## Calculated change in volume per atom and distance to the site's neighbours of point defects in crystals that contain arsenic

This table gives the change in volume per atom and distance to the site's neighbours for 10 point defects in crystals that contain arsenic. The values come from calculations with PBE, done in VASP.

| crystal | crystal structure | defect | change in volume (%) | mean distance to neighbours (Å) |
|---|---|---|---|---|
| NbAs | I4_1md | 25% Zr | 3.89 | 2.692 |
| Al7As5P2 | R3m | 14.3% Ge | 1.10 | 2.438 |
| Ga4SbAs3 | R3m | 6.25% Sn | 2.41 | 2.744 |
| Al2AsP | P-4m2 | 25% Ge | 2.19 | 2.488 |
| AlGa5As5P | P3m1 | 20% Te | 6.22 | 2.736 |
| GaAs | zinc blende | Pb-doped, cell of 32 atoms | 3.18 | 2.761 |
| Ga3In3SbAs5 | Pm | Si-doped, cell of 24 atoms | 0.23 | 2.478 |
| Ga3SbAs2 | P3m1 | 16.7% Sn | 5.65 | 2.830 |
| Al2Ga3Sb3As2 | R3m | 16.7% Ge | 1.35 | 2.707 |
| TaNbAsP | Pc | 25% Se | 1.37 | 2.651 |

The change in volume per atom ranges from 0.23 % for Si-doped Ga3In3SbAs5 to 6.22 % for AlGa5As5P with 20% Te. Crystals with a larger change in volume per atom mostly have a larger distance to the site's neighbours as well. There are exceptions. NbAs with 25% Zr and Ga4SbAs3 with 6.25% Sn go against this tendency. The change in volume per atom of NbAs with 25% Zr is larger, 3.89 % against 2.41 %. Yet its distance to the site's neighbours is smaller, 2.692 Å against 2.744 Å.